Volume per atom and transverse speed of sound for a set of crystals that contain tantalum

This table summarizes volume per atom and transverse speed of sound of 10 crystals that contain tantalum, as computed at the PBEsol level with the unnamed plane-wave code.

```
crystal     structure  volume per atom (Å³)  transverse speed of sound (km/s)
Ta3Nb2         I4/mmm                  17.6                              2.04
TiTa2NbGe4      I-4m2                  17.4                              2.52
TaAlCu2        P4/mmm                  13.6                              2.64
Ta6C2N           P312                  13.4                              3.14
TaMoAsC          P3m1                  13.3                              3.52
HfTaNbC3         I4mm                  11.3                              4.28
ZrTa4C5          C2/m                  11.2                              4.17
TaC         rock salt                  10.9                              3.98
Ta2VN3          P-62m                  10.7                              3.98
TaWMo2N4         Amm2                  10.1                              3.90
```

Where the volume per atom is larger, the transverse speed of sound is usually lower. An exception is HfTaNbC3, whose volume per atom of 11.3 Å³ exceeds that of TaWMo2N4 (10.1 Å³), yet whose transverse speed of sound (4.28 km/s) is higher than that of TaWMo2N4 (3.90 km/s).